Computed density of states near the Fermi level, density and lattice parameter a of crystals of space group F-43m that contain ruthenium

All values in this table were calculated with PBEsol, using Quantum ESPRESSO. It covers the density of states near the Fermi level, density and lattice parameter a of 12 crystals of space group F-43m that contain ruthenium.

```
crystal   DOS within 0.2 eV of the Fermi level (states/eV per atom)  density (g/cm³)   a (Å)
HfTlIrRu                                                       0.16            16.76  6.4474
TaRuWMo                                                        0.74            15.15  6.2684
HfInIrRu                                                       0.12            14.91  6.3930
TaNbRuW                                                        0.57            14.67  6.3244
TaCoNiRu                                                       1.02            12.64  5.9433
HfCoNiRu                                                       0.78            12.05  6.0271
TiNiRuW                                                        1.11            11.76  6.0476
TaAlAgRu                                                       0.93            11.19  6.2784
CoNiCuRu                                                       1.31            10.01  5.7221
TiCoNiRu                                                       0.84             8.88  5.8413
AlCoNiRu                                                       1.01             8.60  5.7458
Li2AlRu                                                        0.38             4.52  5.9316
```

Of all entries, HfTlIrRu had the largest lattice parameter a (6.4474 Å) and CoNiCuRu the smallest (5.7221 Å). As a rule, where the lattice parameter a was larger, the density was higher too. Against the tendency, TaAlAgRu shows a larger lattice parameter a than TaCoNiRu (6.2784 Å vs. 5.9433 Å), while its density is lower (11.19 g/cm³ vs. 12.64 g/cm³). The mean lattice parameter a was 5.8879 Å among the 6 crystals that contain nickel and 6.2739 Å among the rest. TaCoNiRu and Li2AlRu had nearly the same lattice parameter a (5.9433 Å and 5.9316 Å) but clearly different density: 12.64 g/cm³ against 4.52 g/cm³.